Band gap on the k-point mesh and lattice parameter a of crystals of space group P4_32_12

Below are 8 crystals of space group P4_32_12. Their band gap on the k-point mesh and lattice parameter a were calculated with PBE+U. The program was VASP. Zero stands for any gap under 0.1 eV. The mean atomic mass comes from the formula alone. No calculation was needed for it.

```
crystal,gap on the k-point mesh (eV),mean atomic mass (u),a (Å)
Li2Fe2O3,1.6,25,6.05
Li2Co2O3,1.6,26,5.92
Na2Mn2O3,1.0,29,6.49
K2Ni2O3,2.1,35,6.23
Mn2Ag2O3,0.6,53,6.54
Mn2Tl2O3,1.0,81,6.62
Tl2Co2O3,0.8,82,6.42
Ba2EuGe2,0.4,114,6.29
```

No crystal in the table has a band gap on the k-point mesh above that of K2Ni2O3, which is 2.1 eV. No crystal has one below that of Ba2EuGe2, which is 0.4 eV. As a rule, a higher mean atomic mass goes with a smaller band gap on the k-point mesh in this table. An exception is K2Ni2O3. Its mean atomic mass of 35 u is higher than the 25 u of Li2Fe2O3. Its band gap on the k-point mesh of 2.1 eV is larger than the 1.6 eV of Li2Fe2O3.